We report the mean nearest-neighbour distance and density of 9 crystals of space group P-3m1, calculated at the MS2 level with GPAW.

```
crystal   mean nearest-neighbour distance (Å)  density (g/cm³)
Ti3CN2                                   2.13            5.237
Hf3CN2                                   2.27           13.529
SiGe                                     2.40            3.918
CsCu3S2                                  2.41            3.947
CsLi3S2                                  2.50            1.845
SiSn                                     2.53            4.626
Cd3Te2Se                                 2.92            7.300
Sn3Te2Se                                 3.06            6.508
Pb3Te2Se                                 3.14            8.345
```

At the two ends of the mean nearest-neighbour distance range sit Pb3Te2Se, with 3.14 Å, and Ti3CN2, with 2.13 Å. No clear trend links the mean nearest-neighbour distance to the density within this table.